Computed density, volume per atom, lattice parameter b and lattice parameter c for crystals of space group Pmn2_1 that contain boron

Each row of the table is one of 8 crystals of space group Pmn2_1 that contain boron, and the columns give the density, volume per atom, lattice parameter b and lattice parameter c. These values were obtained by calculation with r2SCAN in the unnamed code.

```
crystal  density (g/cm³)  volume per atom (Å³)   b (Å)  c (Å)
B2PN                3.19                  8.66  5.0662  4.744
AlBAs2              4.33                 17.97  7.5066  5.229
ScNbB2              5.43                 12.20  6.4763  4.765
FeCoB2              7.23                  7.83  5.3427  3.952
FeNiB2              7.32                  7.72  5.1317  3.927
HfTiB2              8.73                 11.79  6.3117  4.762
HfVB2               9.52                 10.95  6.1097  4.650
HfNbB2             10.02                 12.14  6.3572  4.828
```

For lattice parameter c, the table runs from 3.927 Å for FeNiB2 up to 5.229 Å for AlBAs2. There is a tendency here, though not a strict law. A larger volume per atom generally goes with a larger lattice parameter c. ScNbB2 and HfNbB2 run against this tendency. ScNbB2 has the larger volume per atom of the two (12.20 Å³ and 12.14 Å³), while its lattice parameter c is smaller (4.765 Å and 4.828 Å).